With PBE+D3(BJ) in VASP 6.6.1, the density, formation energy and volume per atom were calculated for 11 crystals of three elements. The results are listed in the table. The mean atomic mass is fixed by the formula. It is not obtained from the calculations.

\begin{tabular}{lrrrrr}
\hline
crystal & structure & density (g/cm³) & formation energy (eV/atom) & volume per atom (Å³) & mean atomic mass (u) \\
\hline
Rb2CdI4 & I4/mmm & 4.170 & -1.33 & 45.0 & 112.99 \\
CdHg3I8 & P-42m & 5.950 & -0.63 & 40.2 & 144.12 \\
AlIn7P8 & P-6m2 & 4.046 & 0.28 & 27.7 & 67.41 \\
SnSeS & P2\_1/m & 5.279 & -0.44 & 24.1 & 76.58 \\
YAuS2 & P3m1 & 6.169 & -1.13 & 23.6 & 87.50 \\
ReMoSe4 & C2/m & 8.500 & -0.41 & 19.5 & 99.67 \\
TaNb3S8 & P-6m2 & 5.274 & -1.16 & 18.8 & 59.68 \\
MgSn5O6 & P4mm & 5.698 & -1.51 & 17.3 & 59.49 \\
NbCrS4 & Cm & 4.484 & -0.96 & 16.9 & 45.52 \\
GeSn3O8 & P2/m & 5.879 & -1.53 & 13.1 & 46.40 \\
ScB3N4 & P-6m2 & 2.585 & 0.19 & 10.7 & 16.68 \\
\hline
\end{tabular}

At the top of the range in volume per atom stands Rb2CdI4, with 45.0 Å³. At the bottom stands ScB3N4, with 10.7 Å³. In most cases, a higher mean atomic mass goes with a larger volume per atom. Exceptions may occur. ReMoSe4 is an exception. Its mean atomic mass is higher than that of AlIn7P8 (99.67 u against 67.41 u). Yet its volume per atom, 19.5 Å³, is smaller than that of AlIn7P8, 27.7 Å³.